Calculated formation energy, volume per atom and elastic constant C33 of crystals of space group R3m

Shown below are 11 crystals of space group R3m with their formation energy, volume per atom and elastic constant C33. All values were calculated with r2SCAN+D3(BJ) using VASP 6.6.1.

| crystal | formation energy (eV/atom) | volume per atom (Å³) | C33 (GPa) |
|---|---|---|---|
| Ga2TeSe | -0.5179 | 27.535 | 25.5 |
| In2TeSe | -0.5358 | 32.629 | 28.0 |
| Al2TeSe | -0.5849 | 28.001 | 29.0 |
| BiSbTe3 | -0.1980 | 33.817 | 33.7 |
| SeCO | -0.3526 | 22.672 | 36.0 |
| TeCO | -0.1259 | 26.975 | 36.5 |
| BiSbSe3 | -0.3517 | 27.999 | 37.4 |
| BiSbS3 | -0.3816 | 25.127 | 37.8 |
| GaInSe2 | -0.6429 | 27.001 | 43.1 |
| WS2 | -0.9801 | 17.955 | 51.0 |
| GaInS2 | -0.7491 | 23.853 | 56.9 |

The elastic constant C33 ranges from 25.5 GPa for Ga2TeSe to 56.9 GPa for GaInS2. There is a tendency for the volume per atom to be smaller where the elastic constant C33 is higher. One counterexample is GaInSe2, whose elastic constant C33 of 43.1 GPa is higher than that of SeCO (36.0 GPa), although its volume per atom, 27.001 Å³, is larger than the 22.672 Å³ of SeCO. Along BiSbS3 37.8 GPa, BiSbSe3 37.4 GPa, BiSbTe3 33.7 GPa, one element changes down a single group, and each step brings a smaller value of the elastic constant C33.